For 10 films with (100) faces, the table gives surface energy, work function and density of states near the Fermi level. The values come from LDA calculations run in CP2K 2026.2.

```
crystal       crystal structure    film  surface energy (J/m²)  work function (eV)  DOS within 0.2 eV of the Fermi level (states/eV per atom)
CuAg2Sn(100)             Pmn2_1   6.9 Å                  0.963                4.85                                                        0.3
YVAs4(100)               Pmn2_1   5.3 Å                  1.119                4.27                                                        0.6
CoSbS(100)               Pmn2_1   9.1 Å                  1.393                4.95                                                        0.7
LaNi2P2(100)             I4/mmm   8.0 Å                  1.563                4.07                                                        0.7
CaCo2P2(100)             I4/mmm   5.7 Å                  1.738                4.17                                                        0.5
CoNiSi4(100)               Pmmn   3.8 Å                  1.879                4.84                                                        0.4
ZrAl3(100)               I4/mmm   4.0 Å                  1.947                4.12                                                        1.0
CoGe(100)                  C2/m  16.9 Å                  2.164                4.37                                                        0.6
TiSi2(100)                 Fddd   4.7 Å                  2.336                4.06                                                        0.6
ZrGe(100)                  Pnma  14.2 Å                  2.404                3.08                                                        0.5
```

At the top of the range in surface energy stands ZrGe(100) with 2.404 J/m². At the bottom stands CuAg2Sn(100) with 0.963 J/m². As a rule, the entries with a larger work function are those with a lower surface energy.

CoGe(100) and LaNi2P2(100) go against this: CoGe(100) has the larger work function of the two (4.37 eV against 4.07 eV), yet its surface energy is higher, 2.164 J/m² against 1.563 J/m². The tendency also fails for CoNiSi4(100) and YVAs4(100). Although CoNiSi4(100) has the larger work function of the two (4.84 eV versus 4.27 eV), its surface energy is higher: 1.879 J/m² against 1.119 J/m². Similar work functions (4.07 eV for LaNi2P2(100), 4.06 eV for TiSi2(100)) do not bring similar surface energies here: 1.563 J/m² against 2.336 J/m².